### Maximum shift of a host atom and defect formation energy for a set of lithium interstitials in crystals that contain antimony

The table below lists the maximum shift of a host atom and defect formation energy of 7 lithium interstitials in crystals that contain antimony, all calculated with PET-OMAD-S in UPET 0.3.1.

| crystal | crystal structure | defect | max. shift of a host atom (Å) | defect formation energy (eV) |
|---|---|---|---|---|
| AlB4Sb4N | R3m | Li interstitial, cell of 31 atoms | 0.84 | 0.4 |
| YSb | rock salt | Li interstitial, cell of 33 atoms | 0.20 | 0.0 |
| Na6BiSb | P-6m2 | Li interstitial, cell of 25 atoms | 2.97 | -0.2 |
| Ga2SbP | R3m | Li interstitial, cell of 33 atoms | 0.08 | -0.4 |
| Ga3InSb4 | P-43m | Li interstitial, cell of 33 atoms | 0.08 | -0.6 |
| AlGa3Sb4 | P-43m | Li interstitial, cell of 33 atoms | 0.09 | -0.7 |
| GaInSb2 | P-4m2 | Li interstitial, cell of 33 atoms | 0.07 | -0.7 |

The Li interstitial in Na6BiSb has the largest maximum shift of a host atom in the table, 2.97 Å, and the Li interstitial in GaInSb2 the smallest maximum shift of a host atom, 0.07 Å. On the whole, a larger maximum shift of a host atom goes with a higher defect formation energy in this table. Against this trend, the Li interstitial in AlGa3Sb4 has a larger maximum shift of a host atom than the Li interstitial in Ga2SbP (0.09 Å and 0.08 Å), but a defect formation energy that is lower, -0.7 eV as opposed to -0.4 eV. The 4 crystals that contain gallium have a mean maximum shift of a host atom of 0.08 Å, the others one of 1.34 Å.

All defects considered here are neutral. Their energies refer to atoms exchanged with the pure elements.